The table lists the minimum direct gap and mean nearest-neighbour distance of 16 crystals of three elements, calculated with revPBE+D3 in GPAW 26.7.0.

| crystal | minimum direct gap (eV) | mean nearest-neighbour distance (Å) |
|---|---|---|
| AgBiS2 (R-3m) | 1.3 | 2.80 |
| AgAsS2 (R-3m) | 1.1 | 2.63 |
| Cd2TeS (P3m1) | 0.2 | 2.60 |
| Cd4SeS3 (P3m1) | 1.0 | 2.54 |
| GaSBr (Pmmn) | 1.5 | 2.48 |
| GaAlAs2 (Pmc2_1) | 1.0 | 2.47 |
| Ga2SeS (P6_3mc) | 1.0 | 2.42 |
| GaAlP2 (Pmc2_1) | 1.7 | 2.37 |
| Zn2SeS (P3m1) | 1.7 | 2.35 |
| Zn4SeS3 (P3m1) | 1.8 | 2.33 |
| ZnSnO2 (P4mm) | 1.7 | 2.09 |
| MgSnO2 (P4mm) | 1.9 | 2.07 |
| SiPbC2 (P6_3mc) | 0.8 | 1.98 |
| SiSnC2 (P6_3mc) | 2.3 | 1.96 |
| GaAlN2 (Pmc2_1) | 2.9 | 1.92 |
| GeSiC2 (P6_3mc) | 3.6 | 1.92 |

The series GaAlN2 1.92 Å, GaAlP2 2.37 Å, GaAlAs2 2.47 Å changes a single element down its group, and the mean nearest-neighbour distance increases throughout. A larger minimum direct gap mostly goes with a smaller mean nearest-neighbour distance. GaSBr runs against this: its minimum direct gap is larger than that of SiPbC2 (1.5 eV against 0.8 eV), yet its mean nearest-neighbour distance is larger (2.48 Å against 1.98 Å).